### Calculated density of states near the Fermi level and maximum atomic spin moment of crystals that contain manganese

For 9 crystals that contain manganese, this entry gives density of states near the Fermi level and maximum atomic spin moment as obtained from PBEsol calculations in VASP 6.6.1.

```
crystal      structure  DOS within 0.2 eV of the Fermi level (states/eV per atom)  max. spin moment of an atom (μB)
MnPt         CsCl type                                                      0.613                              3.84
Mn2ZnTe3         P-3m1                                                      0.492                              3.77
Mn2Ni4AuSi        R-3m                                                      0.700                              3.31
MnFe2Ni5Pt2       P4mm                                                      1.292                              3.21
MnCo2CuGe2       P-3m1                                                      0.793                              2.94
LaMn2Ge2        I4/mmm                                                      0.648                              2.03
Mn3Ga2Fe3         Amm2                                                      0.899                              1.74
Mn2Ir7           P-31m                                                      1.003                              1.68
Mn3Al         P6_3/mmc                                                      1.563                              1.03
```

Mn3Al shows the highest density of states near the Fermi level in the table (1.563 states/eV per atom), while Mn2ZnTe3 shows the lowest (0.492 states/eV per atom). In most cases, a crystal whose maximum atomic spin moment is larger has a lower density of states near the Fermi level. Compared with LaMn2Ge2, MnFe2Ni5Pt2 has a larger maximum atomic spin moment, 3.21 μB against 2.03 μB. Even so, its density of states near the Fermi level of 1.292 states/eV per atom is higher than that of LaMn2Ge2, 0.648 states/eV per atom.